The data cover 7 point defects in crystals that contain caesium. For each one the table gives the change in volume per atom and distance to the site's neighbours. We calculated them with PBEsol, using VASP 6.6.1.

| crystal | crystal structure | defect | change in volume (%) | mean distance to neighbours (Å) |
|---|---|---|---|---|
| CsAlO2 | Fd-3m | Zn-doped, cell of 32 atoms | 2.6 | 1.89 |
| Cs2Ni3P2I2 | Fmm2 | 16.7% Cu | 1.1 | 2.27 |
| CsMn2P2 | I4/mmm | 10% As | 0.7 | 2.36 |
| Cs2NiO2 | I4/mmm | Li-doped, cell of 25 atoms | -1.0 | 1.78 |
| Cs2NaAlCl6 | Fm-3m | Li-doped, cell of 40 atoms | -1.7 | 2.70 |
| Cs2P3 | Fmmm | 12.5% Sr | -3.7 | 3.29 |
| Cs2Te5 | Cmcm | 25% Ba | -5.0 | 3.74 |

Among these crystals, the distance to the site's neighbours of Cs2Te5 with 25% Ba is largest, at 3.74 Å. The distance to the site's neighbours of Li-doped Cs2NiO2 is smallest, at 1.78 Å. Sorting by change in volume per atom roughly reverses the order by distance to the site's neighbours. Crystals with a larger change in volume per atom mostly have a smaller distance to the site's neighbours. Cs2Ni3P2I2 with 16.7% Cu is an exception. Its change in volume per atom is larger than that of Li-doped Cs2NiO2 (1.1 % against -1.0 %). Yet its distance to the site's neighbours is larger: 2.27 Å against 1.78 Å.